Effective hole mass, effective electron mass and formation energy of crystals of three elements

The numbers below are calculated, not measured. They give effective hole mass, effective electron mass and formation energy for 7 crystals of three elements, from PBEsol runs in VASP 6.6.1.

```
crystal,hole mass (mₑ),electron mass (mₑ),formation energy (eV/atom)
GaInS3 (R-3),0.6,0.07,-0.5627
Cd6SeS5 (Cm),0.3,0.11,-0.6073
MgCdS2 (R3m),0.4,0.19,-1.0144
Mg5SeS4 (R3m),0.7,0.24,-1.3711
Al5GaN6 (R3),0.7,0.28,-1.3685
HfGe3O8 (C2/m),1.5,0.29,-2.1934
BeSnO2 (I-42d),0.6,0.46,-1.7072
```

Crystals with a higher formation energy mostly have a smaller effective electron mass. It's a tendency, not a rule. Mg5SeS4 and Al5GaN6 are a counterexample. With -1.3685 eV/atom against -1.3711 eV/atom, Al5GaN6 has the higher formation energy. But its effective electron mass is larger: 0.28 mₑ, against 0.24 mₑ for Mg5SeS4. The 4 crystals that contain sulfur have a mean effective electron mass of 0.15 mₑ. The others average 0.34 mₑ. For effective electron mass, BeSnO2 is at the top with 0.46 mₑ. GaInS3 is at the bottom with 0.07 mₑ.